We calculated the band gap on the k-point mesh and maximum atomic spin moment for 14 crystals of space group R-3c using r2SCAN in VASP, and the results are gathered in the table. Be aware that the structures were not relaxed with the same method. The relaxation was done earlier with PBE+U. Gaps under 0.1 eV are given as zero. Unlike the other columns, the mean atomic mass comes from the formula alone and needs no calculation.

```
crystal	gap on the k-point mesh (eV)	max. spin moment of an atom (μB)	mean atomic mass (u)
Sr3FeIrO6	0.99	4.0	55
Mn3AgO4	0.00	4.3	42
Sr3VPdO6	0.18	2.4	47
Ca3NiRhO6	0.00	1.6	34
CdFe2B2O7	2.32	4.0	30
Sr3ScNiO6	0.00	1.0	42
NiCuF3	0.68	1.7	36
Sr3MnFeO6	0.29	3.7	43
Ca3VMnO6	0.23	4.4	29
Mg3Ni2O6	1.23	1.6	26
Ba3GaCoO6	2.30	0.0	58
Ca3FeRuO6	0.00	3.8	34
NaCa3VO6	2.08	0.0	26
Ba3LuCrO6	2.95	2.8	67
```

There is no clear trend linking the maximum atomic spin moment to the band gap on the k-point mesh in this set. Among these crystals, 3 contain manganese. Their mean band gap on the k-point mesh is 0.17 eV, while the rest have a mean band gap on the k-point mesh of 1.16 eV.